Tellurium vacancies, outward shift of the neighbours and defect formation energy

The table lists the outward shift of the neighbours and defect formation energy of 8 tellurium vacancies, calculated with MACE-MPA-0+D3(BJ) in MACE.

```
crystal      crystal structure                                                                   defect  mean outward shift of neighbours (Å)  defect formation energy (eV)
Sb4Te5Se                    Cm                               Te vacancy (site 1 of 5), cell of 29 atoms                                  −0.1                          1.23
Ga2In2TeSe3               P3m1                                             Te vacancy, cell of 31 atoms                                  −0.4                          1.24
Mo4Te2Se3S3                 Pm                               Te vacancy (site 1 of 2), cell of 23 atoms                                   0.0                          1.73
InSbTeSe2                  R3m                                             Te vacancy, cell of 34 atoms                                   0.2                          0.80
Ga8Te2Se3S3                 P1                               Te vacancy (site 2 of 2), cell of 31 atoms                                  −0.5                          1.53
ZnCdTe2                    R3m                     Te vacancy (next to 1 Cd and 3 Zn), cell of 27 atoms                                  −0.1                          2.75
WMoTe2S2                 P-6m2  Te vacancy, −0.75% biaxial strain in the (0001) plane, cell of 23 atoms                                  −0.1                          1.68
BiSbTe2Se                    –              Te vacancy (next to 2 Bi and 1 Sb), sheet, cell of 19 atoms                                  −0.1                          1.23
```

The outward shift of the neighbours does not follow the defect formation energy in any evident way in this table. The outward shift of the neighbours ranges from −0.5 Å for the Te vacancy in Ga8Te2Se3S3 to 0.2 Å for the Te vacancy in InSbTeSe2. All defects are taken as neutral. Their energies are given for exchange of atoms with the pure elements.